Notes on crystals of space group Pmmm that contain tin: transverse speed of sound and longitudinal speed of sound

We look at 11 crystals of space group Pmmm that contain tin in this table. The transverse speed of sound and longitudinal speed of sound were calculated with PBEsol, using the unnamed code.

| crystal | transverse speed of sound (km/s) | longitudinal speed of sound (km/s) |
|---|---|---|
| Ti2ZnSn | 2.98 | 5.4 |
| Ca3SnSe4 | 2.65 | 4.6 |
| Ni2CuSn | 2.51 | 5.1 |
| NiCuPdSn | 2.41 | 4.9 |
| Ni7Cu4PdSn4 | 2.38 | 5.0 |
| NiCuPd4Sn2 | 2.35 | 4.8 |
| Ni5Cu4Pd3Sn4 | 2.25 | 4.8 |
| NiCu2Pd3Sn2 | 2.13 | 4.7 |
| Co2Cu2AgAuSn2 | 2.12 | 4.4 |
| Cu2AuPd6Sn3 | 2.05 | 4.4 |
| CoCuAuSn | 2.02 | 4.3 |

Compare the transverse speed of sound with the longitudinal speed of sound. On the whole, a higher transverse speed of sound comes with a higher longitudinal speed of sound. Compare Ca3SnSe4 with Ni7Cu4PdSn4. The transverse speed of sound is 2.65 km/s for Ca3SnSe4 and 2.38 km/s for Ni7Cu4PdSn4. By the tendency, you would expect the opposite of what we find: the longitudinal speed of sound of Ca3SnSe4 is lower, 4.6 km/s against 5.0 km/s.

Of all crystals here, Ti2ZnSn has the highest longitudinal speed of sound: 5.4 km/s. CoCuAuSn has the lowest longitudinal speed of sound: 4.3 km/s. The mean longitudinal speed of sound is 4.4 km/s for the 3 crystals that contain gold. It is 4.9 km/s for all the others.